Calculated volume per atom and density for crystals that contain selenium

We use VASP with CAM-B3LYP to calculate the volume per atom and density of 7 crystals that contain selenium. The table shows the results. The column for mean atomic mass needs no calculation, since the formula alone determines it.

| crystal | structure | volume per atom (Å³) | mean atomic mass (u) | density (g/cm³) |
|---|---|---|---|---|
| TiZnCu2Se2S2 | Fmm2 | 20.99 | 57.8 | 4.57 |
| LiInSe2 | R-3m | 21.60 | 69.9 | 5.38 |
| ZnCu2SnSe2S2 | Fmm2 | 21.98 | 66.7 | 5.04 |
| AlCuSe2 | I-42d | 22.18 | 62.1 | 4.65 |
| ZnCu2GeSe4 | I-42m | 22.30 | 72.6 | 5.41 |
| Al2CuAuSe4 | I-4 | 23.33 | 78.8 | 5.61 |
| AlAuSe2 | I-42d | 24.55 | 95.5 | 6.46 |

In this table, the density and the mean atomic mass put the crystals in precisely the same order. Of all the crystals here, AlAuSe2 shows the highest density, at 6.46 g/cm³, while TiZnCu2Se2S2 shows the lowest density, at 4.57 g/cm³.